# Elastic constant C33, Young's modulus and volume per atom across crystals that contain rubidium

Here are 8 crystals that contain rubidium, each with its elastic constant C33, Young's modulus and volume per atom. The numbers come from calculations with PBE, run in GPAW 26.7.0.

<table>
<tr><th>crystal</th><th>structure</th><th>C33 (GPa)</th><th>Young's modulus (GPa)</th><th>volume per atom (Å³)</th></tr>
<tr><td>CsRbI2</td><td>R-3m</td><td>13</td><td>11</td><td>56.35</td></tr>
<tr><td>Rb2IBr</td><td>P4/mmm</td><td>29</td><td>15</td><td>41.10</td></tr>
<tr><td>CsRb3H2Br2</td><td>I4/mmm</td><td>25</td><td>16</td><td>39.65</td></tr>
<tr><td>RbLaCl4</td><td>R-3m</td><td>27</td><td>25</td><td>32.38</td></tr>
<tr><td>CsRbH2</td><td>R-3m</td><td>20</td><td>18</td><td>30.39</td></tr>
<tr><td>Rb2PtC2</td><td>P-3m1</td><td>294</td><td>43</td><td>27.10</td></tr>
<tr><td>RbKH2</td><td>R-3m</td><td>25</td><td>23</td><td>25.06</td></tr>
<tr><td>CsRbCl2O6</td><td>R3m</td><td>6</td><td>12</td><td>21.27</td></tr>
</table>

In most cases, the crystals with the higher elastic constant C33 also show the higher Young's modulus. Compare Rb2IBr with RbKH2. The elastic constant C33 is 29 GPa for Rb2IBr and 25 GPa for RbKH2. The Young's modulus is 15 GPa for Rb2IBr and 23 GPa for RbKH2. So Rb2IBr has the higher elastic constant C33 but the lower Young's modulus. At the top of the elastic constant C33 scale sits Rb2PtC2, with 294 GPa. At the bottom sits CsRbCl2O6, with 6 GPa.